Crystals that contain sodium and their calculated elastic constant C11, transverse speed of sound, shear modulus and elastic constant C33

Listed below are the elastic constant C11, transverse speed of sound, shear modulus and elastic constant C33 of 15 crystals that contain sodium, as calculated in MACE with MACE-MPA-0.

| crystal | C11 (GPa) | transverse speed of sound (km/s) | shear modulus (GPa) | C33 (GPa) |
|---|---|---|---|---|
| KNa2PS4 (I-42m) | 45.8 | 2.2 | 9 | 28.3 |
| Ba4NaBi3O (I4/mcm) | 40.8 | 1.6 | 15 | 47.1 |
| NaCdSi (P4/nmm) | 53.6 | 2.0 | 14 | 52.5 |
| BaNa2S2 (P-3m1) | 67.7 | 2.8 | 23 | 55.7 |
| NaLiS2 (P3m1) | 45.3 | 2.3 | 11 | 57.0 |
| Na3BrCl2 (P-6m2) | 35.7 | 1.8 | 8 | 57.4 |
| NaGaSi (P4/nmm) | 50.1 | 2.3 | 17 | 61.7 |
| NaGdGa6 (P4/mmm) | 76.8 | 2.0 | 25 | 69.0 |
| NaZnP (P4/nmm) | 90.1 | 2.6 | 23 | 78.5 |
| Na3TaH6O7 (R3) | 56.7 | 2.4 | 20 | 86.9 |
| NaCrS2 (R-3m) | 142.0 | 3.3 | 35 | 94.2 |
| NaSn2BiO6 (R3) | 206.3 | 2.9 | 57 | 155.0 |
| NaHf2BiO6 (R3) | 231.6 | 2.9 | 69 | 175.4 |
| Na3LiNb4N8 (R-3m) | 337.0 | 3.9 | 74 | 207.5 |
| CsNaNb2O6 (P4/mmm) | 290.3 | 4.2 | 94 | 326.0 |

Of the crystals in the table, CsNaNb2O6 has the highest transverse speed of sound (4.2 km/s) and Ba4NaBi3O the lowest (1.6 km/s). On the whole, the transverse speed of sound is higher where the elastic constant C11 is higher.

The tendency does not hold for NaCdSi and NaLiS2. The elastic constant C11 is 53.6 GPa for NaCdSi and 45.3 GPa for NaLiS2, but the transverse speed of sound of NaCdSi, 2.0 km/s, is lower than the 2.3 km/s of NaLiS2. Another case of this kind concerns NaGdGa6 and NaGaSi. Of the two, NaGdGa6 has the higher elastic constant C11, 76.8 GPa as opposed to 50.1 GPa, whereas its transverse speed of sound is lower: 2.0 km/s against 2.3 km/s for NaGaSi.